### Longitudinal speed of sound, shear modulus and minimum optical phonon frequency for a set of crystals that contain scandium

The table below lists the longitudinal speed of sound, shear modulus and minimum optical phonon frequency of 9 crystals that contain scandium, all calculated with PBEsol in the unnamed code.

| crystal | structure | longitudinal speed of sound (km/s) | shear modulus (GPa) | min. optical phonon at Γ (cm⁻¹) |
|---|---|---|---|---|
| ScAuC | P6_3mc | 4.56 | 52.86 | 82.6 |
| ScTaMnCo | P4mm | 5.30 | 76.21 | 109.1 |
| ScZnNi | Cmcm | 5.51 | 54.58 | 116.8 |
| Sc2Ni3S2 | R-3m | 5.71 | 50.56 | −40.6 |
| LaScO3 | P-6m2 | 6.27 | 37.06 | 108.6 |
| Sc2Ga2InN5 | C2/m | 7.44 | 114.59 | 81.5 |
| Sc3InN4 | Pmmm | 8.38 | 137.20 | 125.7 |
| YSc4GaN6 | Cmmm | 8.73 | 140.77 | −139.0 |
| Sc4AlN5 | I4/m | 10.02 | 161.74 | 111.2 |

Knowing the shear modulus of a crystal here tells us little about its minimum optical phonon frequency. The phonon frequencies are listed below. Bear in mind that a negative value represents an imaginary frequency, so a structure with one is not stable in this form. Whether all of these crystals can be made is not something these calculations reveal, and some exist only on paper.